For 7 films that contain germanium, the table gives the surface energy, work function, mean nearest-neighbour distance and density of states near the Fermi level as calculated with PBE in GPAW.

\begin{tabular}{lrrrrrr}
\hline
crystal & crystal structure & film & surface energy (J/m²) & work function (eV) & mean nearest-neighbour distance (Å) & DOS within 0.2 eV of the Fermi level (states/eV per atom) \\
\hline
NaAlGe(100) & P4/nmm & 6.3 Å & 0.60 & 3.672 & 2.7640 & 0.307 \\
MoGe2(010) & Pnma & 5.2 Å & 1.66 & 4.548 & 2.5313 & 0.522 \\
WGe2(100) & I4/mmm & 8.4 Å & 1.86 & 4.676 & 2.6538 & 0.530 \\
LaPd2Ge2(100) & I4/mmm & 8.8 Å & 1.11 & 3.972 & 2.6366 & 0.646 \\
CoGe2(10-10) & CdI2 type & 7.9 Å & 0.73 & 4.460 & 2.3180 & 0.707 \\
ZrTiGe2(010) & Amm2 & 7.7 Å & 1.50 & 3.736 & 2.6985 & 0.792 \\
MnNiGe(11-20) & P6\_3/mmc & 4.1 Å & 1.37 & 4.575 & 2.5172 & 0.840 \\
\hline
\end{tabular}

Where the work function is larger, the surface energy is usually higher too. CoGe2(10-10) goes against this: its work function is larger than that of ZrTiGe2(010) (4.460 eV against 3.736 eV), yet its surface energy is lower (0.73 J/m² against 1.50 J/m²). Of all entries, WGe2(100) has the highest surface energy (1.86 J/m²) and NaAlGe(100) the lowest surface energy (0.60 J/m²).